Here we compare 6 crystals that contain hafnium in terms of their minimum direct gap and effective electron mass. The values were computed with PBEsol+U, using VASP 6.6.1. Before these calculations, all structures were relaxed with r2SCAN. The mean atomic mass is included for reference. It comes from the formula, not from the calculations.

| crystal | structure | minimum direct gap (eV) | electron mass (mₑ) | mean atomic mass (u) |
|---|---|---|---|---|
| HfSn3O8 | C222 | 2.530 | 0.3 | 55 |
| HfPbO3 | Amm2 | 2.791 | 0.3 | 87 |
| HfTiPb2O6 | Amm2 | 2.787 | 0.3 | 74 |
| Zr3HfO8 | C222 | 3.993 | 0.6 | 48 |
| Sr2HfTiO6 | Amm2 | 3.282 | 1.7 | 50 |
| HfSi3O8 | C222 | 4.816 | 2.0 | 33 |

The minimum direct gap and the effective electron mass broadly go together: where the minimum direct gap is larger, the effective electron mass is usually larger as well. One exception is Zr3HfO8: its minimum direct gap of 3.993 eV is larger than that of Sr2HfTiO6 (3.282 eV), but its effective electron mass, 0.6 mₑ, is smaller than the 1.7 mₑ of Sr2HfTiO6. The minimum direct gap is largest for HfSi3O8 (4.816 eV) and smallest for HfSn3O8 (2.530 eV).